### Tabulated magnetocrystalline anisotropy energy and minimum optical phonon frequency for crystals of four elements

For 14 crystals of four elements, the magnetocrystalline anisotropy energy and minimum optical phonon frequency were calculated with PBEsol in VASP, and the results are collected in the following table.

```
crystal	magnetic anisotropy, positive for an easy axis (meV/atom)	min. optical phonon at Γ (cm⁻¹)
MnCoRhGe (F-43m)	0.000	205.3
MnAlNiRh (Pmmm)	-0.092	162.0
MnAlNiIr (Pmmm)	-0.930	146.4
FeCoNiPt (Pmmm)	0.571	139.1
MnGaNiRh (Pmmm)	-0.117	138.3
SrMnSO6 (P312)	0.014	133.6
SrMnSeO6 (P312)	0.010	127.7
CoCuPdPt (Pmmm)	-0.731	122.7
CaCoNiGe2 (I-4m2)	0.001	121.4
MnInNiRh (Pmmm)	-0.087	114.4
MnZnNiRh (Pmmm)	-0.029	97.8
La2MnCdO6 (R-3)	0.011	97.0
SrMnWO6 (P312)	0.013	75.2
MnAlNiAu (Pmmm)	-0.149	64.1
```

The minimum optical phonon frequency and the magnetocrystalline anisotropy energy do not appear to be related in any clear way for the crystals listed here. When one element is exchanged for its heavier homologue down the group, as in MnAlNiRh -0.092 meV/atom, MnGaNiRh -0.117 meV/atom, MnInNiRh -0.087 meV/atom, the magnetocrystalline anisotropy energy does not change in a single direction.